For 9 crystals of space group Pm we list here the effective electron mass and lattice parameter a, which were obtained from calculations with PBE+D3(BJ), carried out in SIESTA. The mean atomic mass is listed alongside the calculated values, although it follows simply from the composition given by the formula.

| crystal | electron mass (mₑ) | a (Å) | mean atomic mass (u) |
|---|---|---|---|
| Al4As3P | 0.30 | 6.55 | 45.46 |
| Si2GeSn3N8 | 0.25 | 8.37 | 42.64 |
| MgZn2CdO4 | 0.17 | 5.36 | 41.43 |
| Zn5Cd3S8 | 0.17 | 6.83 | 57.54 |
| Ga8As3P5 | 0.16 | 6.47 | 58.59 |
| Zn5Cd2HgS8 | 0.16 | 6.84 | 63.05 |
| Zn5CdHg2S8 | 0.14 | 6.85 | 68.56 |
| Mg2Zn2Te3Se | 0.12 | 7.47 | 80.14 |
| Mg2ZnHgTe3Se | 0.08 | 7.61 | 97.04 |

Comparing the mean atomic mass with the effective electron mass, one finds that a higher mean atomic mass goes with a smaller effective electron mass in most of the table. The tendency does not hold everywhere. Compared with MgZn2CdO4, Al4As3P has the higher mean atomic mass (45.46 u against 41.43 u) but an effective electron mass that is larger, 0.30 mₑ against 0.17 mₑ. The effective electron masses range from 0.08 mₑ for Mg2ZnHgTe3Se up to 0.30 mₑ for Al4As3P. Grouping the crystals shows a mean effective electron mass of 0.14 mₑ for the 6 that contain zinc, set against 0.24 mₑ for all the others.